Worked example: formation energy and Drude plasma energy for crystals of space group Cmcm

The table lists 9 crystals of space group Cmcm together with their formation energy and Drude plasma energy. All values were calculated with r2SCAN in the unnamed code.

\begin{tabular}{lrr}
\hline
crystal & formation energy (eV/atom) & Drude plasma energy (eV) \\
\hline
TiGe & -0.633 & 2.8 \\
TiSi2 & -0.553 & 3.3 \\
SrSi & -0.551 & 2.3 \\
ZrAl & -0.530 & 4.4 \\
ZrNi & -0.464 & 3.7 \\
NbC & -0.332 & 5.3 \\
NiB & -0.245 & 5.1 \\
AuSn & -0.080 & 8.9 \\
TaGe & -0.053 & 4.2 \\
\hline
\end{tabular}

Next we compare the formation energy with the Drude plasma energy. Crystals with a higher formation energy mostly have a higher Drude plasma energy as well. An example against the trend is TaGe compared with NbC. With -0.053 eV/atom against -0.332 eV/atom, TaGe has the higher formation energy. Its Drude plasma energy, however, is lower: 4.2 eV against 5.3 eV. For TaGe the formation energy is -0.053 eV/atom, the highest value in the table. For TiGe it is -0.633 eV/atom, the lowest value.